The band gap, density, volume per atom and effective electron mass of 18 crystals that contain gallium were computed with PBE in VASP. The table collects the results.

```
crystal,band gap (eV),density (g/cm³),volume per atom (Å³),electron mass (mₑ)
Cs4Ga3BSe12 (P1),1.6,4.1,34.529,0.76
Sc2Al2GaInN6 (C2),1.8,5.4,10.555,0.55
Ga4Tl4Te6SeS (Amm2),0.6,6.6,31.042,0.54
ScGa3Cu4O8 (P-3m1),0.8,5.6,11.867,0.49
LiMg6GaO8 (P4/mmm),2.4,3.8,9.506,0.43
YScGa4N6 (Cm),2.5,5.2,13.110,0.41
CaAl2Ga2O7 (P-1),3.2,3.6,13.415,0.40
Sc3AlGaN5 (R3m),0.7,4.7,10.568,0.40
Al2Ga2InP5 (Imm2),1.4,3.5,21.869,0.36
Zn2Al3GaO8 (R-3m),3.4,4.8,10.028,0.31
Y5GaN6 (Cm),1.0,5.0,16.508,0.29
GdGa2InO6 (Cm),1.6,6.5,12.997,0.25
Zn2Al2GaInO8 (Cm),1.8,5.3,11.095,0.25
Al4GaInN6 (R3),2.5,4.5,11.624,0.24
Zn2AlGa2InO8 (Cm),1.5,5.7,11.334,0.22
GaP (wurtzite),1.3,4.0,20.853,0.18
AlGaIn2P4 (Pmm2),1.2,4.0,23.483,0.10
Al3Ga2InSb6 (P1),0.4,4.7,31.076,0.03
```

We find no clear link between the band gap and the density here. Averaged over the 3 crystals that contain phosphorus, the density is 3.8 g/cm³. The other crystals average 5.0 g/cm³.